This table covers 6 crystals of space group Imma that contain oxygen. For each one it gives the band gap, formation energy, lattice parameter b and lattice parameter a. We calculated these with PBE+D3(BJ), using VASP 6.6.1.

```
crystal    band gap (eV)  formation energy (eV/atom)  b (Å)  a (Å)
CuSnO2              0.00                     -0.8128   5.47  5.380
ZnSnO2              1.30                     -1.1790   5.58  5.509
MgSnO2              1.60                     -1.8334   5.58  5.530
BiSbBr2O2           1.64                     -1.2667   5.48  5.458
Bi2BrClO2           2.32                     -1.3517   5.55  5.540
LaYI2O2             3.54                     -2.9792   5.71  5.692
```

In most cases, a larger lattice parameter a goes with a lower formation energy. There may be exceptions. Compare ZnSnO2 with BiSbBr2O2. The lattice parameter a is larger for ZnSnO2 (5.509 Å) than for BiSbBr2O2 (5.458 Å). But the formation energy of ZnSnO2 (-1.1790 eV/atom) is higher than that of BiSbBr2O2 (-1.2667 eV/atom). The largest lattice parameter a belongs to LaYI2O2, with 5.692 Å. The smallest lattice parameter a belongs to CuSnO2, with 5.380 Å.